### Change in volume per atom and distance to the site's neighbours of point defects in crystals that contain carbon

Each row of the table is one of 11 point defects in crystals that contain carbon, and the columns give the change in volume per atom and distance to the site's neighbours. These values were obtained by calculation with PET-OMat-S in UPET 0.3.1.

```
crystal,crystal structure,defect,change in volume (%),mean distance to neighbours (Å)
Zr2Hf2WC5,R-3m,20% N,-1.296,2.3247
TiSiC2,R3m,"Zr-doped, cell of 28 atoms",1.791,2.1529
Ta2Nb4C3,Cm,"Sn-doped, cell of 27 atoms",0.678,2.4466
Ta5Al2C3,R-3m,25% Ge,-0.405,2.9375
BC2N,Pmm2,"Se-doped, cell of 32 atoms",6.754,1.9053
HfTi4CN4,R3m,25% Se,14.448,2.6722
Hf5C2N3,C2/m,20% W,-2.898,2.2680
SiC,R3m,12.5% N,-1.217,1.8994
Ti3Al2W3C4,P-3m1,11.1% Hf,1.044,2.2255
Ti2CO,R-3m,25% Hf,5.863,2.2520
TiTaC2,R-3m,"Mn-doped, cell of 28 atoms",-0.967,2.1615
```

The change in volume per atom and the distance to the site's neighbours do not follow each other in any clear way across these crystals. If we take only the crystals that contain nitrogen, there are 3 of them, and their mean change in volume per atom is 6.101 %. The remaining ones come to 0.686 %.